### Gap between filled and empty levels and maximum atomic spin moment calculated for point defects in crystals that contain lanthanum

The gap between filled and empty levels and maximum atomic spin moment shown here were obtained from PBEsol calculations in GPAW 26.7.0 for 12 point defects in crystals that contain lanthanum.

```
crystal,crystal structure,defect,gap between filled and empty levels (eV),max. spin moment of an atom (μB)
La2SeO2,P-3m1,"La vacancy, cell of 29 atoms",0.000,0.097
La2Zr2O7,Fd-3m,"Hf-doped, cell of 44 atoms",0.528,0.110
LaCO,C2/m,"B-doped, cell of 24 atoms",0.556,0.126
LaYO3,P3m1,"Zr-doped, cell of 30 atoms",0.098,0.150
La2O3,P-3m1,"La vacancy, +1.5% biaxial strain in the (0001) plane, cell of 29 atoms",0.000,0.188
LaVO4,P2_1/c,"Ti-doped, cell of 24 atoms",0.025,0.202
LaBiO3,R3c,"Ge-doped, cell of 30 atoms",0.341,0.206
LaYNb2O8,C2,"La-on-Nb antisite (site 2 of 2), cell of 24 atoms",0.000,0.224
LaYAl2O6,R32,"Pb-doped, cell of 40 atoms",0.182,0.242
LaLuTa2O8,C2,"La-on-Ta antisite (site 1 of 2), cell of 24 atoms",0.402,0.290
LaAlO3,Cmcm,"Al vacancy (site 1 of 2), cell of 29 atoms",0.312,0.447
La3FeO6,R3,"Bi-doped, cell of 40 atoms",0.545,3.934
```

Across the table, the maximum atomic spin moment did not follow the gap between filled and empty levels in any clear way. Averaged over the 3 crystals that contain yttrium, the gap between filled and empty levels was 0.093 eV. For the other crystals it was 0.301 eV.